**Mean nearest-neighbour distances of crystals that contain selenium from calculation**

We calculated the mean nearest-neighbour distances of 14 crystals that contain selenium using MACE-MPA-0+D3(BJ) as implemented in MACE, and the results are collected in the following table. Unlike the other columns, the mean atomic mass was obtained from the formula rather than from the calculations.

| crystal | mean atomic mass (u) | mean nearest-neighbour distance (Å) |
|---|---|---|
| CsNaSeO4 (P-3m1) | 42.70 | 1.97 |
| BeSe (P-3m1) | 43.99 | 2.24 |
| CsBSe3 (P2_1/c) | 76.13 | 2.36 |
| InCuSeS (Cc) | 72.35 | 2.37 |
| W2MoSe3S3 (Cm) | 88.52 | 2.45 |
| PtSeS (P3m1) | 102.04 | 2.45 |
| Cu2HgSnSe4 (I-42m) | 95.28 | 2.46 |
| Al3GaIn4Se4S4 (Pm) | 65.88 | 2.48 |
| Al5Ga2InTe3Se5 (Pm) | 72.93 | 2.51 |
| ZrHfSe2S2 (C2/m) | 81.96 | 2.58 |
| Hf2Se3S (Pm) | 104.33 | 2.59 |
| HfSnSe4 (P-3m1) | 102.18 | 2.69 |
| MnBi2Te2Se2 (R-3m) | 126.58 | 2.85 |
| Cs2PbSe3 (C2/m) | 118.32 | 2.95 |

A larger mean nearest-neighbour distance is mostly found in crystals whose mean atomic mass is also higher. Not all pairs follow the trend. For PtSeS, the mean atomic mass is higher than for Al5Ga2InTe3Se5 (102.04 u against 72.93 u), while the mean nearest-neighbour distance of PtSeS (2.45 Å) is smaller than that of Al5Ga2InTe3Se5 (2.51 Å). Of all entries, Cs2PbSe3 shows the largest mean nearest-neighbour distance, 2.95 Å, and CsNaSeO4 the smallest, 1.97 Å.